A table of lattice parameter b and volume per atom for crystals of space group Ccce

The table lists the lattice parameter b and volume per atom of 8 crystals of space group Ccce. All values were calculated with PBEsol in GPAW 26.7.0.

| crystal | b (Å) | volume per atom (Å³) |
|---|---|---|
| PtGe4 | 10.17 | 17.5 |
| PtPb4 | 12.09 | 26.8 |
| Ga4Pt | 11.54 | 17.7 |
| PdSn4 | 11.41 | 23.4 |
| PtSn4 | 11.41 | 23.4 |
| In4Au | 11.76 | 24.0 |
| Al4Co | 10.91 | 16.2 |
| PtSi4 | 9.79 | 15.2 |

As a rule, a larger volume per atom comes with a larger lattice parameter b here, with some exceptions. The tendency does not hold for PdSn4 and Ga4Pt. With 23.4 Å³, PdSn4 has a larger volume per atom than Ga4Pt (17.7 Å³), while its lattice parameter b, 11.41 Å, is smaller than that of Ga4Pt (11.54 Å). The largest volume per atom belongs to PtPb4 (26.8 Å³), the smallest volume per atom to PtSi4 (15.2 Å³). Here is a series in which a single element moves down its group: PtSi4 15.2 Å³, PtGe4 17.5 Å³, PtSn4 23.4 Å³, PtPb4 26.8 Å³. The volume per atom goes up at every step.